The table below listed the density, band gap and volume per atom of 8 crystals that contain barium, all calculated with PBE in the unnamed plane-wave code. It should be kept in mind that calculations like these do not show whether all of these crystals can be made. Some exist only on paper.

\begin{tabular}{lrrr}
\hline
crystal & density (g/cm³) & band gap (eV) & volume per atom (Å³) \\
\hline
KBa2AsBr2 (P-6m2) & 3.87 & 1.1 & 39.2 \\
Ba6GaBiO2 (P4/mmm) & 5.75 & 0.0 & 32.8 \\
BaSr3Si8 (R32) & 3.60 & 0.0 & 24.0 \\
BaCaCl2F2 (Imma) & 3.68 & 5.6 & 21.5 \\
BaSrAg4O4 (C2) & 6.12 & 1.6 & 19.5 \\
Ba2LaSbO6 (Fm-3m) & 6.30 & 3.9 & 16.7 \\
Ba2ZrSnO6 (Fm-3m) & 6.52 & 3.8 & 14.8 \\
Ba3LiRu2O9 (P6\_3/mmc) & 6.03 & 0.0 & 14.0 \\
\hline
\end{tabular}

As a rule, though not without exceptions, the crystals with the higher density were those with the smaller volume per atom. One exception was KBa2AsBr2. Its density of 3.87 g/cm³ was higher than the 3.60 g/cm³ of BaSr3Si8, but its volume per atom of 39.2 Å³ was larger than the 24.0 Å³ of BaSr3Si8. We found KBa2AsBr2 to be denser than BaSr3Si8 even though its volume per atom was larger. Its mean atomic mass was 91.41 u, compared with 52.07 u for BaSr3Si8. Because density is the ratio of these two quantities, the heavier atoms of KBa2AsBr2 accounted for the result. The highest density in the table belonged to Ba2ZrSnO6, at 6.52 g/cm³, while BaSr3Si8 had the lowest density, at 3.60 g/cm³.